**Calculated distance to the site's neighbours and change in volume per atom for point defects in crystals that contain tantalum**

This table collects calculated distance to the site's neighbours and change in volume per atom for 9 point defects in crystals that contain tantalum, obtained with SevenNet-l3i5 in SevenNet 0.13.0.

```
crystal    crystal structure                                                            defect  mean distance to neighbours (Å)  change in volume (%)
TaBiSN2                P-6m2                                        Cd-doped, cell of 30 atoms                            2.378                 -0.77
TaAgS3                  Cmcm                                        Re-doped, cell of 30 atoms                            2.516                 -0.75
Ta2O5                   Cmmm                                                           12.5% W                            2.001                  0.10
KTaO3                 P4/mmm  N-doped, −1% biaxial strain in the (001) plane, cell of 30 atoms                            1.951                  0.26
TaW3Si7Ge                 Cm                                                          16.7% Ti                            2.660                  0.33
YTaO4                   P2/c                                                           6.25% N                            1.984                  0.42
TaVC2                   R-3m                                        Zr-doped, cell of 28 atoms                            2.257                  1.06
TiTa2C3               I4/mmm                                        Zr-doped, cell of 30 atoms                            2.289                  1.59
Hf3TaC4                 R-3m                                        Cl-doped, cell of 32 atoms                            2.479                  1.90
```

The distance to the site's neighbours ranges from 1.951 Å for N-doped KTaO3 to 2.660 Å for TaW3Si7Ge with 16.7% Ti. In this table, the distance to the site's neighbours and the change in volume per atom show no clear relation. The 3 crystals that contain oxygen have a mean distance to the site's neighbours of 1.979 Å, while the others have one of 2.430 Å.